**Crystals of space group P6_3mc compared by basal-plane phonon-limited resistivity at 300 K, bulk modulus and longitudinal speed of sound**

This memo covers 12 crystals of space group P6_3mc. Their basal-plane phonon-limited resistivity at 300 K, bulk modulus and longitudinal speed of sound come from PBEsol calculations run in the unnamed plane-wave code and are given in the table that follows.

```
crystal  basal-plane phonon-limited resistivity at 300 K (μΩ cm)  bulk modulus (GPa)  longitudinal speed of sound (km/s)
ZrTaAlC                                                       16                 168                                 6.2
ZrAlWC                                                        25                 175                                 6.1
TiAlMoC                                                       18                 176                                 7.8
NbNiGe                                                       167                 184                                 5.9
TiAlWC                                                        16                 188                                 6.6
TaNiGe                                                       148                 188                                 5.0
NbSiC2                                                        52                 201                                 7.9
TaAlMoC                                                       14                 204                                 6.3
NbAlWC                                                        13                 206                                 6.3
TaSiC2                                                        44                 210                                 6.5
TiMoSiC                                                       30                 210                                 7.8
TiRuWC                                                        32                 270                                 5.8
```

There is no clear connection here between longitudinal speed of sound and bulk modulus.